### Crystals of space group I4/mcm that contain lead: mean nearest-neighbour distance and lattice parameter c

This table holds calculated mean nearest-neighbour distance and lattice parameter c for 6 crystals of space group I4/mcm that contain lead. The method was PBEsol, and the program was the unnamed code.

```
crystal  mean nearest-neighbour distance (Å)   c (Å)
PbS2                                   2.405  7.4622
PbTiO3                                 2.104  7.8578
CoPb2                                  2.814  5.6240
HfPbO3                                 2.188  8.3065
PbSe2                                  2.643  7.7131
RuPbO3                                 2.094  7.9530
```

Of all entries, HfPbO3 shows the largest lattice parameter c, 8.3065 Å. At the other end is CoPb2, with 5.6240 Å. A larger lattice parameter c usually goes with a smaller mean nearest-neighbour distance in this table. Compare HfPbO3 and PbTiO3. HfPbO3 has the larger lattice parameter c, 8.3065 Å against 7.8578 Å. Its mean nearest-neighbour distance, 2.188 Å, is still larger than the 2.104 Å of PbTiO3. Among the 3 crystals that contain oxygen, the mean lattice parameter c is 8.0391 Å. Among the others it is 6.9331 Å.